## Films that contain yttrium and their ionisation energy and electron affinity

Here we look at 10 films that contain yttrium. For each one, PBE calculations in CP2K gave the ionisation energy and electron affinity shown in the table. The structures used here come from an earlier relaxation with PBEsol, a different method.

```
crystal           crystal structure    film  ionisation energy (eV)  electron affinity (eV)
Y2Si2O7(110)                   C2/m  10.7 Å                   6.308                     2.0
YAgTe2(100)                 P-42_1m  10.4 Å                   5.116                     4.5
Y2Si3N4O3(100)              P-42_1m  11.4 Å                   4.584                     2.9
LaYO3(11-20)                   P3m1   7.6 Å                   4.117                     1.2
KY2AgO4(010)                   C2/m   6.8 Å                   4.007                     1.4
Y2CoAgBi2(11-20)                R3m   4.6 Å                   3.538                     3.4
RbYCdAs2(010)                Cmc2_1  22.5 Å                   3.441                     3.0
Y2ScGaN4(11-20)                 R3m   8.2 Å                   3.111                     2.4
YScN2(110)                   P4/mmm   7.0 Å                   3.073                     3.0
Y2Sc3N5(010)                   Immm   4.7 Å                   3.046                     2.5
```

The ionisation energy does not follow the electron affinity in any clear way here. YAgTe2(100) has the largest electron affinity, 4.5 eV, and LaYO3(11-20) the smallest, 1.2 eV. Mean electron affinity: 1.9 eV for the 4 crystals that contain oxygen, 3.1 eV for all others.